Surface energy relative to the bulk and H2, minimum direct gap and ionisation energy computed for a set of films that contain germanium

We report the surface energy relative to the bulk and H2, minimum direct gap and ionisation energy of 11 films that contain germanium. All values were computed with PBEsol in GPAW 26.7.0.

\begin{tabular}{lrrrrr}
\hline
crystal & crystal structure & film & surface energy against bulk and H2 (J/m²) & minimum direct gap (eV) & ionisation energy (eV) \\
\hline
Ge2Sn(100) & C2/m & 6.3 Å, H-capped & 0.441 & 0.84 & 4.644 \\
GeSn(100) & Pmna & 4.3 Å, H-capped & 0.366 & 1.76 & 4.925 \\
SiGe3(110) & C2/m & 7.6 Å, H-capped & 0.360 & 1.71 & 4.806 \\
Ge5Sn(11-20) & P3m1 & 4.1 Å, H-capped & 0.342 & 1.98 & 4.900 \\
SiGe4Sn(100) & Imm2 & 4.1 Å, H-capped & 0.325 & 1.46 & 4.852 \\
SiGe2Sn(11-20) & R3m & 4.1 Å, H-capped & 0.274 & 1.95 & 4.949 \\
Si3GeSn2(100) & I-4m2 & 8.3 Å, H-capped & 0.271 & 0.83 & 4.479 \\
SiGe(110) & zinc blende & 7.8 Å, H-capped & 0.263 & 1.14 & 4.557 \\
Si2Ge3Sn(11-20) & P3m1 & 4.0 Å, H-capped & 0.251 & 1.99 & 4.953 \\
SiGe2(001) & C2/c & 12.9 Å, H-capped & 0.246 & 0.77 & 4.485 \\
GeSiC2(100) & P-4m2 & 4.7 Å, H-capped & -0.195 & 2.77 & 4.916 \\
\hline
\end{tabular}

GeSiC2(100) has the largest minimum direct gap in the table, at 2.77 eV. SiGe2(001) has the smallest, at 0.77 eV. In most cases, the crystals with a larger minimum direct gap also have a higher ionisation energy. An exception appears for Ge5Sn(11-20) and GeSn(100). Their minimum direct gaps are 1.98 eV and 1.76 eV, so the minimum direct gap of Ge5Sn(11-20) is larger. Their ionisation energies are 4.900 eV and 4.925 eV, so the ionisation energy of Ge5Sn(11-20) is lower.